### On the ionisation energy, electron affinity and surface energy of films that contain ruthenium

For 16 films that contain ruthenium, the ionisation energy, electron affinity and surface energy were computed with VASP using PBEsol. The values are collected in the table below.

| crystal | crystal structure | film | ionisation energy (eV) | electron affinity (eV) | surface energy (J/m²) |
|---|---|---|---|---|---|
| HfTiRuN3(010) | Imm2 | 8.3 Å | 3.7 | 3.616 | 1.41 |
| Sr2HfRuO6(100) | I4/m | 5.6 Å | 4.0 | 3.950 | 1.34 |
| TiRuTe(110) | half-Heusler | 8.6 Å | 4.1 | 3.842 | 1.51 |
| BaRu2As2(101) | I4/mmm | 3.9 Å | 4.3 | 4.270 | 1.40 |
| RuTeSe(010) | Pmn2_1 | 18.5 Å | 4.6 | 4.609 | 1.23 |
| RuSbTe(001) | P2_1/c | 6.1 Å | 4.7 | 4.653 | 0.95 |
| RuAsN(100) | Pmn2_1 | 5.7 Å | 4.8 | 4.721 | 1.54 |
| RuTe2(001) | Pa-3 | 9.6 Å | 4.8 | 4.394 | 1.04 |
| RuS2(110) | Pa-3 | 3.9 Å | 4.8 | 4.702 | 1.95 |
| RuSe2(001) | Pa-3 | 6.0 Å | 4.9 | 4.409 | 1.15 |
| RuAs2(010) | Pnnm | 12.3 Å | 5.1 | 4.798 | 1.58 |
| RuP4(001) | P-1 | 18.6 Å | 5.1 | 4.711 | 1.70 |
| RuWO4(100) | P-42_1m | 4.8 Å | 5.1 | 5.013 | 1.52 |
| RuPbO4(100) | P-42_1m | 4.7 Å | 5.4 | 5.183 | 0.51 |
| RuP2(010) | Pnnm | 11.7 Å | 5.5 | 5.014 | 1.89 |
| TiRuO4(110) | I4_1md | 4.6 Å | 6.2 | 6.148 | 1.35 |

The highest ionisation energy in the table, 6.2 eV, belongs to TiRuO4(110), whereas HfTiRuN3(010) has the lowest, 3.7 eV. The table shows a general tendency for the ionisation energy to rise with the electron affinity, even if individual crystals depart from it. The tendency is not without exceptions. Thus RuTeSe(010) has a larger electron affinity than RuTe2(001) (4.609 eV against 4.394 eV), yet its ionisation energy is lower: 4.6 eV compared with 4.8 eV. Another departure concerns RuSbTe(001), whose electron affinity of 4.653 eV is larger than the 4.409 eV of RuSe2(001). Even so, the ionisation energy of RuSbTe(001) (4.7 eV) is lower than that of RuSe2(001) (4.9 eV).